### Results for point defects in crystals that contain nitrogen: change in volume per atom and distance to the site's neighbours

This table holds change in volume per atom and distance to the site's neighbours of 8 point defects in crystals that contain nitrogen, each computed with PBE using SIESTA 5.4.2.

```
crystal  crystal structure                                               defect  change in volume (%)  mean distance to neighbours (Å)
YSc4N5                Immm                                               25% Ti                -4.064                           2.2048
Nb3RuN4               P3m1  8.33% Sn, −0.75% biaxial strain in the (0001) plane                 4.526                           2.5481
AlIn2N3                 Cm                                             16.7% Si                10.927                           2.4897
Cu2NF                P-4m2                                                25% C                -0.787                           1.8984
Zr2AlN            P6_3/mmc                                               25% Hf                -1.032                           2.2408
ScIn3N4              Pm-3m                                              12.5% C                 1.093                           2.3491
Hf4N3               I4/mmm                                              16.7% P                 7.928                           2.4655
Ca2N                  R-3m                                              8.33% C                 1.318                           2.4808
```

Nb3RuN4 with 8.33% Sn has the largest distance to the site's neighbours (2.5481 Å), Cu2NF with 25% C the smallest (1.8984 Å). The distance to the site's neighbours and the change in volume per atom tend to rise together, with some exceptions. Not every pair follows this. For YSc4N5 with 25% Ti the distance to the site's neighbours is 2.2048 Å, for Cu2NF with 25% C it is 1.8984 Å, yet the change in volume per atom of YSc4N5 with 25% Ti, at -4.064 %, is smaller than the -0.787 % of Cu2NF with 25% C. The distance to the site's neighbours of AlIn2N3 with 16.7% Si is 2.4897 Å, that of Ca2N with 8.33% C is 2.4808 Å, nearly the same. The change in volume per atom is 10.927 % for AlIn2N3 with 16.7% Si but 1.318 % for Ca2N with 8.33% C.